Poisson's ratio, volume per atom, elastic constant C13 and Debye temperature in a set of crystals of three elements

The Poisson's ratio, volume per atom, elastic constant C13 and Debye temperature tabulated here were calculated for 10 crystals of three elements. The calculations used MACE-MPA-0 and were run in MACE 0.3.16.

| crystal | structure | Poisson's ratio | volume per atom (Å³) | C13 (GPa) | elastic Debye temperature (K) |
|---|---|---|---|---|---|
| TaNb5N6 | P-6 | 0.3620 | 11.50 | 238.1 | 501.23 |
| FeNi3Pt4 | P-4m2 | 0.3436 | 13.66 | 192.1 | 322.29 |
| NbVN | P3m1 | 0.4052 | 12.06 | 175.3 | 375.86 |
| Ti3CN2 | P-3m1 | 0.2133 | 9.75 | 158.6 | 940.56 |
| CrFeNi2 | P4mm | 0.3105 | 11.28 | 136.3 | 466.09 |
| Cr3MoSi4 | R3 | 0.2602 | 13.22 | 119.5 | 599.60 |
| MnNiPt | P3m1 | 0.3129 | 13.78 | 108.5 | 316.97 |
| Al4CoPt | P4/mmm | 0.3091 | 16.07 | 85.8 | 412.22 |
| MnCuS2 | R-3m | 0.2846 | 16.68 | 49.1 | 342.57 |
| MgBe2As2 | P-3m1 | 0.2958 | 16.27 | 39.4 | 409.98 |

Taken as a whole, the table suggests that a lower elastic constant C13 usually accompanies a larger volume per atom. FeNi3Pt4 and CrFeNi2 illustrate an exception: the volume per atom of FeNi3Pt4 (13.66 Å³) is larger than that of CrFeNi2 (11.28 Å³), but the elastic constant C13 of FeNi3Pt4 (192.1 GPa) is higher than that of CrFeNi2 (136.3 GPa).